I calculated the density of states near the Fermi level and degree of spin polarisation near the Fermi level of 9 crystals that contain cobalt with PBEsol. The program used was GPAW 26.7.0. The results are collected in the table.

| crystal | structure | DOS within 0.2 eV of the Fermi level (states/eV per atom) | degree of spin polarisation (%) |
|---|---|---|---|
| CoRh | CsCl type | 1.6 | 56.03 |
| TiCo | P-3m1 | 1.4 | 41.68 |
| FeCoNi2 | R3m | 1.2 | 73.06 |
| Co2NiAg | Pmm2 | 1.2 | 69.61 |
| ZrCoMoSi2 | I-4m2 | 1.0 | 25.70 |
| V2CoNiSi2 | R3m | 0.9 | 56.46 |
| CoNiCu2 | Cm | 0.9 | 61.39 |
| Co2CuAg | Cm | 0.9 | 62.79 |
| CoCu6Pt | P4/mmm | 0.8 | 56.99 |

The degree of spin polarisation near the Fermi level does not show a clear connection to the density of states near the Fermi level here. FeCoNi2 has a degree of spin polarisation near the Fermi level of 73.06 %. This is the highest degree of spin polarisation near the Fermi level in the table. ZrCoMoSi2 has the lowest degree of spin polarisation near the Fermi level, at 25.70 %.